**Calculated defect formation energy, maximum shift of a host atom and outward shift of the neighbours for point defects in crystals that contain sulfur**

This table holds calculated defect formation energy, maximum shift of a host atom and outward shift of the neighbours for 6 point defects in crystals that contain sulfur. The calculations used PBE and were run in Quantum ESPRESSO.

```
crystal,crystal structure,defect,defect formation energy (eV),max. shift of a host atom (Å),mean outward shift of neighbours (Å)
Cd2SeS,R-3m,"Se-on-S antisite, cell of 28 atoms",0.073,0.069,0.1
Zn4SeS3,P3m1,"S-on-Se antisite, cell of 32 atoms",-0.293,0.096,-0.1
FeS2,Pnnm,"Fe vacancy, cell of 23 atoms",1.258,0.086,0.1
CuS2,Pa-3,"S vacancy, cell of 23 atoms",0.875,0.139,0.0
Cd6Se5S,Cm,"Cd vacancy (site 2 of 6), cell of 23 atoms",3.428,0.158,-0.1
Mg2BeSeS2,P3m1,"Be vacancy, cell of 23 atoms",3.639,0.364,0.2
```

Crystals with a larger maximum shift of a host atom mostly have a higher defect formation energy as well. Against this trend, the S-on-Se antisite in Zn4SeS3 has a defect formation energy of -0.293 eV, which is lower than the 0.073 eV of the Se-on-S antisite in Cd2SeS, although its maximum shift of a host atom of 0.096 Å is larger than the 0.069 Å of the Se-on-S antisite in Cd2SeS. I treat the defects as neutral and give their energies for atoms exchanged with the pure elements.